### Volume per atom and net spin moment per atom across crystals that contain titanium

The numbers below are calculated, not measured: volume per atom and net spin moment per atom for 10 crystals that contain titanium, obtained with PBE+U in VASP. Keep in mind that the mean atomic mass comes from the formula, not from the calculations. These numbers do not show which of the crystals can be made. Some of them have so far only been described on paper.

| crystal | structure | volume per atom (Å³) | net moment per atom (μB) | mean atomic mass (u) |
|---|---|---|---|---|
| Ba2TiVO6 | C2/c | 13.1 | 0.0 | 46.95 |
| Ba3Ti4V2O15 | C2 | 13.2 | 0.1 | 39.39 |
| Ba5Ti4VO15 | Cmmm | 12.9 | 0.0 | 46.76 |
| Y2TiCrO7 | Cmc2_1 | 11.9 | 0.0 | 35.42 |
| TiFeAgO4 | Imma | 12.2 | 0.0 | 39.37 |
| Ti2Mn2O7 | C2/m | 12.9 | 0.0 | 28.87 |
| Li2TiMnF8 | I-4 | 10.8 | 0.4 | 22.39 |
| Ti2VO5 | Cmcm | 12.0 | 0.4 | 28.33 |
| Ti2MnAg6F18 | P-3m1 | 15.9 | 0.1 | 42.22 |
| Ti2Mn4O9F2 | C2/m | 12.9 | 0.9 | 29.26 |

If you sort by volume per atom, Ti2MnAg6F18 comes out on top with 15.9 Å³ and Li2TiMnF8 at the bottom with 10.8 Å³. There is a general tendency for the mean atomic mass to be higher when the volume per atom is larger, but it is a tendency, not a strict rule. Compare Ba3Ti4V2O15 with Ba5Ti4VO15. Although Ba3Ti4V2O15 has the larger volume per atom, 13.2 Å³ against 12.9 Å³, its mean atomic mass of 39.39 u is lower than that of Ba5Ti4VO15, 46.76 u.